A table of Debye temperatures for crystals that contain niobium

Using VASP 6.6.1 with PBEsol, the Debye temperatures were calculated for 8 crystals that contain niobium. The table below shows what came out. We should keep in mind that the mean atomic mass is not a calculated result. It is simply read off from the formula.

```
crystal    structure  elastic Debye temperature (K)  mean atomic mass (u)
TiNb            Cmmm                         306.27                  70.4
Ta3NbN2         P3m1                         427.22                 110.6
Nb2RuC      P6_3/mmc                         432.66                  74.7
Nb3V3CoRh         R3                         455.07                  74.2
Rb2NbBiO6      Fm-3m                         527.31                  56.9
Sr2TiNbO6     P4/mmm                         622.33                  41.2
ZrNbCN          P3m1                         676.81                  52.5
TiNbN2         P-6m2                         795.82                  42.2
```

The crystal with the highest Debye temperature is TiNbN2 (795.82 K), and the one with the lowest Debye temperature is TiNb (306.27 K). There is a tendency in the table: where the mean atomic mass is higher, the Debye temperature is usually lower. It is a tendency, not a strict law, so some crystals may not follow it. We can see an exception when we compare Nb2RuC with TiNb. Nb2RuC has the higher mean atomic mass (74.7 u against 70.4 u), and yet its Debye temperature of 432.66 K is higher than the 306.27 K of TiNb. The 3 crystals that contain nitrogen have a mean Debye temperature of 633.28 K, while the rest have a mean of 468.73 K.